Calculations with GFN1-xTB in tblite supplied the density and mean nearest-neighbour distance for the 7 crystals that contain platinum listed here. No calculation was needed for the mean atomic mass, which is fixed by the composition of each crystal.

| crystal | density (g/cm³) | mean atomic mass (u) | mean nearest-neighbour distance (Å) |
|---|---|---|---|
| PdPt3Se8 (R-3) | 9.236 | 110 | 2.4041 |
| PtS (P4_2/m) | 10.603 | 114 | 2.3656 |
| Pt2SeS (P4/mmm) | 11.664 | 125 | 2.6123 |
| Pt4Se3S (Pm-3m) | 11.920 | 131 | 2.6339 |
| PtSe (rock salt) | 12.164 | 137 | 2.6546 |
| Pt5Se4 (P2_1/c) | 12.159 | 143 | 2.5350 |
| Pt7Sb (Fm-3m) | 19.481 | 186 | 2.8194 |

Among these crystals, Pt7Sb has the largest mean nearest-neighbour distance, at 2.8194 Å, and PtS the smallest, at 2.3656 Å. A higher density usually goes along with a larger mean nearest-neighbour distance, although the pattern is not strict. One departure from the rule concerns PtS and PdPt3Se8. Although PtS has the higher density (10.603 g/cm³, compared with 9.236 g/cm³), its mean nearest-neighbour distance of 2.3656 Å is smaller than the 2.4041 Å of PdPt3Se8.